### Crystals that contain gallium: bulk modulus and minimum optical phonon frequency

The following values of the bulk modulus and minimum optical phonon frequency refer to 13 crystals that contain gallium and were obtained from MACE-MPA-0 calculations performed with MACE.

| crystal | structure | bulk modulus (GPa) | min. optical phonon at Γ (cm⁻¹) |
|---|---|---|---|
| Ga2Fe3Co3Ni2 | P4mm | 176.00 | 82.53 |
| Mn2AlGaSn2 | P4mm | 66.07 | 80.88 |
| GaInCu2O4 | P2/m | 128.73 | 78.86 |
| Al3GaIn2Sb6 | Cm | 46.83 | 39.25 |
| Al3GaSe6 | R3 | 66.06 | 64.12 |
| Ga2In2GeO8 | C2/m | 132.90 | 91.47 |
| SrGa2O4 | Cc | 64.81 | 60.32 |
| Zn2GaIn3O8 | R-3m | 138.52 | 75.78 |
| Ga4InSb4P | I-4 | 49.34 | 62.19 |
| Al2Ga3Co5 | R-3m | 184.40 | 108.36 |
| Al2Ga2SbP3 | Pm | 78.05 | 69.95 |
| Mg3GaInO6 | R3m | 129.73 | 58.56 |
| CaAl2Ga2 | Imm2 | 47.93 | 53.96 |

Among the crystals listed, Al2Ga3Co5 has the highest minimum optical phonon frequency, at 108.36 cm⁻¹, and Al3GaIn2Sb6 the lowest, at 39.25 cm⁻¹. In general, a higher bulk modulus goes together with a higher minimum optical phonon frequency in this set, although the relation is not strict. The tendency does not hold for Mg3GaInO6 and Mn2AlGaSn2. With a bulk modulus of 129.73 GPa, Mg3GaInO6 exceeds Mn2AlGaSn2 (66.07 GPa) in this respect, but its minimum optical phonon frequency of 58.56 cm⁻¹ is lower than that of Mn2AlGaSn2, which is 80.88 cm⁻¹. A mean minimum optical phonon frequency of 57.13 cm⁻¹ is found for the 3 entries that contain antimony, compared with 75.48 cm⁻¹ for the rest of the table.